**Band gaps of crystals of space group Imm2**

Values of band gaps for 10 crystals of space group Imm2 are given below. They were computed with the unnamed plane-wave code using HISS. Structure relaxation was carried out with r2SCAN prior to the calculations reported here. Mean atomic masses are obtained from the formulas and are independent of the calculations.

```
crystal,mean atomic mass (u),band gap (eV)
Zn3Te2Se,88.4,2.46
MgHg2S3,86.9,1.92
BeHg2S3,84.4,1.91
CdHg2S3,101.6,1.33
SiGe5,65.2,1.27
TiAu3Pt5,179.4,0.00
V3Ir4W,138.2,0.00
TiAu7Pt,180.2,0.00
InFe2Pb,108.4,0.00
VIr4W3,171.4,0.00
```

The 3 crystals that contain sulfur have a mean band gap of 1.72 eV. For the others, the mean is 0.53 eV. Mean atomic mass and band gap tend to move in opposite directions across the table. One exception: mean atomic mass is 88.4 u for Zn3Te2Se and 65.2 u for SiGe5, while band gap is 2.46 eV for Zn3Te2Se and 1.27 eV for SiGe5, so the band gap of Zn3Te2Se is larger despite its higher mean atomic mass.